# Maximum shift of a host atom and outward shift of the neighbours calculated for point defects in crystals that contain copper

The table below gives maximum shift of a host atom and outward shift of the neighbours for 7 point defects in crystals that contain copper. All values were obtained from r2SCAN calculations carried out in GPAW.

| crystal | crystal structure | defect | max. shift of a host atom (Å) | mean outward shift of neighbours (Å) |
|---|---|---|---|---|
| NaCuSe | P4/nmm | Na vacancy, cell of 23 atoms | 0.101 | -0.039 |
| Cu2ZnSnS4 | I-4 | Zn vacancy, cell of 31 atoms | 0.099 | -0.056 |
| AlGaCu | half-Heusler | Cu vacancy, cell of 23 atoms | 0.082 | -0.063 |
| Cu3N | ReO3 type | N vacancy, cell of 31 atoms | 0.116 | -0.116 |
| Li2Cu2TeSe | P4mm | Te vacancy, cell of 23 atoms | 0.295 | -0.125 |
| InCuGeSe4 | I-4 | Cu-on-In antisite, cell of 35 atoms | 0.228 | -0.207 |
| CdCu2SnTe4 | I-42m | Cd vacancy, cell of 31 atoms | 0.225 | -0.223 |

The values of the outward shift of the neighbours span a range between the Cd vacancy in CdCu2SnTe4, at -0.223 Å, and the Na vacancy in NaCuSe, at -0.039 Å. In general, the outward shift of the neighbours is smaller where the maximum shift of a host atom is larger, with some exceptions. An example that departs from the trend is the Na vacancy in NaCuSe. Its maximum shift of a host atom of 0.101 Å lies above the 0.082 Å of the Cu vacancy in AlGaCu, yet its outward shift of the neighbours is larger: -0.039 Å against -0.063 Å.